Table: band gap and ionisation energy for films with (100) faces

For 11 films with (100) faces I calculated the band gap and ionisation energy with PBE, using CP2K 2026.2, and the following table sets out the results.

| crystal | crystal structure | film | band gap (eV) | ionisation energy (eV) |
|---|---|---|---|---|
| CsLiTeO4(100) | I-4 | 12.1 Å | 2.70 | 6.7 |
| Sc5AlN6(100) | C2/m | 9.4 Å | 0.64 | 3.3 |
| Zn5TeS4(100) | I-4m2 | 7.9 Å | 1.37 | 5.1 |
| BaSrZr2O6(100) | I-42m | 8.8 Å | 3.60 | 5.7 |
| In5As2P3(100) | Imm2 | 8.6 Å | 1.07 | 5.1 |
| Nb2O5(100) | C2/m | 6.5 Å | 1.98 | 5.8 |
| HfO2(100) | I4_1/amd | 7.9 Å | 4.29 | 6.8 |
| ScPO4(100) | I-4 | 11.4 Å | 2.69 | 6.6 |
| SrHfO3(100) | I4/mcm | 11.6 Å | 3.85 | 6.0 |
| LaNbSi2O8(100) | I-4m2 | 10.4 Å | 2.30 | 7.0 |
| MnCdTe2(100) | Pmn2_1 | 9.2 Å | 0.94 | 4.9 |

At one end of the range in ionisation energy stands LaNbSi2O8(100) with 7.0 eV, at the other Sc5AlN6(100) with 3.3 eV. Broadly, I see ionisation energy and band gap rising and falling together here, in the sense that a higher ionisation energy tends to come with a larger band gap. I would point to LaNbSi2O8(100) and SrHfO3(100) as a case that goes against this. Although LaNbSi2O8(100) has the higher ionisation energy (7.0 eV, compared with 6.0 eV), its band gap (2.30 eV) is smaller than that of SrHfO3(100) (3.85 eV). The mean ionisation energy is 6.4 eV for the 7 crystals that contain oxygen and 4.6 eV for all others. For BaSrZr2O6(100) and Nb2O5(100) the ionisation energy is nearly the same, 5.7 eV and 5.8 eV, whereas the band gap is clearly different, 3.60 eV and 1.98 eV.